For 11 crystals that contain cadmium we tabulate the formation energy, volume per atom and band gap. These are computed results, obtained with SCAN using VASP. The mean atomic mass in the table is not a calculated result. It follows directly from the chemical formula.

| crystal | mean atomic mass (u) | formation energy (eV/atom) | volume per atom (Å³) | band gap (eV) |
|---|---|---|---|---|
| SrHf2CdO6 (Fm-3m) | 65 | -3.1417 | 13.5 | 0.26 |
| ZnCdSn2O6 (Cm) | 51 | -1.6928 | 13.0 | 1.41 |
| MgCd3O4 (Amm2) | 53 | -1.5769 | 15.7 | 0.66 |
| Al2CdS4 (I-4) | 42 | -1.1767 | 22.5 | 3.36 |
| CdSe (wurtzite) | 96 | -0.6938 | 28.7 | 0.99 |
| Cd2TeS (P3m1) | 96 | -0.5759 | 29.8 | 0.36 |
| Mg2CdAg (Heusler) | 67 | -0.2293 | 18.7 | 0.00 |
| MgCdAuSn (F-43m) | 113 | -0.1076 | 20.4 | 0.00 |
| Li2CdSn (P-6m2) | 61 | 0.0138 | 20.8 | 0.00 |
| Li2CdGe (P-6m2) | 50 | 0.1431 | 18.4 | 0.00 |
| CdCo2Ge (Heusler) | 76 | 0.2248 | 13.3 | 0.00 |

The highest formation energy in the table belongs to CdCo2Ge, at 0.2248 eV/atom, and the lowest to SrHf2CdO6, at -3.1417 eV/atom. The band gap and the formation energy tend to move in opposite directions: a larger band gap mostly goes with a lower formation energy.

Compare Al2CdS4 with SrHf2CdO6. The band gap is 3.36 eV for Al2CdS4 and 0.26 eV for SrHf2CdO6, so Al2CdS4 has the larger band gap, but its formation energy is higher: -1.1767 eV/atom against -3.1417 eV/atom. Averaged over the 3 crystals that contain oxygen, the formation energy is -2.1371 eV/atom. For the remaining crystals it is -0.3002 eV/atom.